Calculated net spin moment per atom, degree of spin polarisation near the Fermi level and density of states near the Fermi level: crystals of space group R-3m

Calculated net spin moment per atom, degree of spin polarisation near the Fermi level and density of states near the Fermi level of 12 crystals of space group R-3m are given below. Method: r2SCAN. Program: VASP. Geometry relaxation was done separately, with PBEsol. Mean atomic masses are taken from the formulas, not from the calculations.

\begin{tabular}{lrrrr}
\hline
crystal & net moment per atom (μB) & mean atomic mass (u) & degree of spin polarisation (\%) & DOS within 0.2 eV of the Fermi level (states/eV per atom) \\
\hline
LiNiO2 & 0.250 & 24 & 100.0 & 0.5 \\
Co3Sn2S2 & 0.143 & 68 & 97.6 & 0.3 \\
Fe2CoNi & 1.990 & 57 & 70.6 & 0.9 \\
Ni3Ag2 & 0.402 & 78 & 65.4 & 0.8 \\
CoRh & 1.375 & 81 & 62.1 & 1.0 \\
MnNi2Pt & 1.318 & 92 & 57.4 & 0.8 \\
MnFeCo3Pt3 & 1.631 & 109 & 51.7 & 0.7 \\
Mn2GaInNi4 & 1.156 & 66 & 47.1 & 0.7 \\
In2Fe4Co & 1.630 & 73 & 40.9 & 0.6 \\
LaCeH4 & 0.169 & 47 & 31.0 & 0.4 \\
CrFeIr4Ge2 & 1.002 & 128 & 17.4 & 0.6 \\
CoCu4Pt & 0.348 & 85 & 12.2 & 0.4 \\
\hline
\end{tabular}

Net spin moment per atom: maximum 1.990 μB (Fe2CoNi), minimum 0.143 μB (Co3Sn2S2). Net spin moment per atom and density of states near the Fermi level tend to rise together: where net spin moment per atom is larger, density of states near the Fermi level is mostly higher.

The tendency does not hold for In2Fe4Co and Ni3Ag2. Although the net spin moment per atom of In2Fe4Co (1.630 μB) is larger than that of Ni3Ag2 (0.402 μB), its density of states near the Fermi level (0.6 states/eV per atom) is lower than that of Ni3Ag2 (0.8 states/eV per atom). Of the crystals listed, 4 contain iron. Their mean net spin moment per atom is 1.563 μB, against 0.645 μB for the others.